### Minimum direct gap, minimum optical phonon frequency and maximum zone-centre phonon frequency without LO shift of crystals of space group P4mm

Calculated values of minimum direct gap, minimum optical phonon frequency and maximum zone-centre phonon frequency without LO shift for 10 crystals of space group P4mm follow. Method: rev-vdW-DF2. Program: VASP. Mean atomic mass is derived from composition and is not a calculated result.

| crystal | minimum direct gap (eV) | min. optical phonon at Γ (cm⁻¹) | mean atomic mass (u) | max. phonon at Γ, no LO shift (cm⁻¹) |
|---|---|---|---|---|
| LiPO2 | 1.551 | -320 | 17.48 | 587.44 |
| GeSnS2 | 0.545 | -66 | 63.86 | 204.49 |
| Ge4TeSe3 | 0.543 | -62 | 81.88 | 195.47 |
| MgTiSe3 | 0.756 | -26 | 61.82 | 400.87 |
| CdSn3O4 | 1.216 | 20 | 66.57 | 511.44 |
| GePbO2 | 1.901 | 47 | 77.96 | 428.80 |
| ZnGeO2 | 2.063 | 56 | 42.50 | 561.15 |
| PbTiO3 | 2.211 | 89 | 60.61 | 643.52 |
| LiBiO2 | 1.760 | 216 | 61.98 | 470.06 |
| LiSbO2 | 1.769 | 247 | 40.17 | 524.99 |

Where the maximum zone-centre phonon frequency without LO shift is higher, the minimum direct gap is mostly larger as well. Against this, LiPO2 has a higher maximum zone-centre phonon frequency without LO shift than GePbO2 (587.44 cm⁻¹ against 428.80 cm⁻¹) but a smaller minimum direct gap (1.551 eV against 1.901 eV).

The table gives imaginary phonon frequencies as negative numbers. Any such value means the structure is not stable in this form.